## Mean nearest-neighbour distance, formation energy and density of crystals of three elements

To get a feel for how such data can be read, we start from a table of 7 crystals of three elements. Their mean nearest-neighbour distance, formation energy and density were calculated with PET-OMat-S in UPET. We should keep in mind that the mean atomic mass is fixed by the formula and is therefore not a calculated result.

| crystal | structure | mean atomic mass (u) | mean nearest-neighbour distance (Å) | formation energy (eV/atom) | density (g/cm³) |
|---|---|---|---|---|---|
| HfSi5N8 | Pm | 30.78 | 1.7603 | −1.111 | 4.40 |
| LaIr2Si2 | I4/mmm | 115.90 | 2.5867 | −1.047 | 10.84 |
| ScHfSi | P6_3/mmc | 83.84 | 2.7804 | −0.497 | 7.49 |
| Hf2Si3Ge | C2 | 85.64 | 2.6598 | −0.453 | 8.53 |
| Mg2AsP7 | P1 | 34.04 | 2.2956 | −0.305 | 2.78 |
| Nb6InCd | Pm-3 | 98.08 | 2.7433 | 0.112 | 8.61 |
| GaC2N | Pmm2 | 26.94 | 1.6886 | 0.676 | 5.21 |

If we sort the table by mean nearest-neighbour distance, ScHfSi comes out on top with 2.7804 Å, and GaC2N sits at the bottom with 1.6886 Å. The mean nearest-neighbour distance and the mean atomic mass generally go up together here: where the mean nearest-neighbour distance is larger, the mean atomic mass is usually higher too. Not every pair follows the trend, however. ScHfSi has a larger mean nearest-neighbour distance than LaIr2Si2, with 2.7804 Å compared with 2.5867 Å, but its mean atomic mass of 83.84 u is lower than the 115.90 u of LaIr2Si2.